A table of substitution energy and distance to the site's neighbours for phosphorus-doped crystals

Using UPET at the PET-OMat-S level, the substitution energy and distance to the site's neighbours were worked out for 14 phosphorus-doped crystals, as the table shows.

```
crystal    crystal structure                                                               defect  substitution energy (eV)  mean distance to neighbours (Å)
Zn2CdS3                   R3                                            P-doped, cell of 24 atoms                      1.99                            2.364
Ge2Se3S                   C2     P-doped, +2% biaxial strain in the (100) plane, cell of 36 atoms                      1.42                            2.318
Cr2S3                    R-3                                            P-doped, cell of 30 atoms                      1.21                            2.368
BiSb3Te6                   –                                     P-doped, sheet, cell of 20 atoms                      1.14                            2.680
LaCuSeO               P4/nmm                                            P-doped, cell of 32 atoms                      0.80                            2.319
ZrHfGe2S2               P4mm                                            P-doped, cell of 24 atoms                      0.79                            2.691
Sn                   diamond                                            P-doped, cell of 32 atoms                      0.44                            2.691
Ge3Sn                   P3m1                                            P-doped, cell of 36 atoms                      0.29                            2.494
Si5Sn3                   R3m  P-doped, +1.6% biaxial strain in the (0001) plane, cell of 32 atoms                      0.29                            2.475
SiSn7                  P-43m                                            P-doped, cell of 32 atoms                      0.00                            2.702
Si4GeSn                   Cm                                            P-doped, cell of 36 atoms                     -0.09                            2.444
Si2GeSn                  R3m                                            P-doped, cell of 28 atoms                     -0.25                            2.539
IrO2                P4_2/mnm                                            P-doped, cell of 24 atoms                     -1.43                            1.788
ZrSiC2                  P3m1                                            P-doped, cell of 36 atoms                     -1.59                            2.371
```

The highest substitution energy belonged to P-doped Zn2CdS3 (1.99 eV), the lowest to P-doped ZrSiC2 (-1.59 eV). No clear link between the substitution energy and the distance to the site's neighbours emerged from these values. Averaged over the 4 crystals that contain sulfur, the substitution energy came to 1.35 eV. For the others it was -0.04 eV.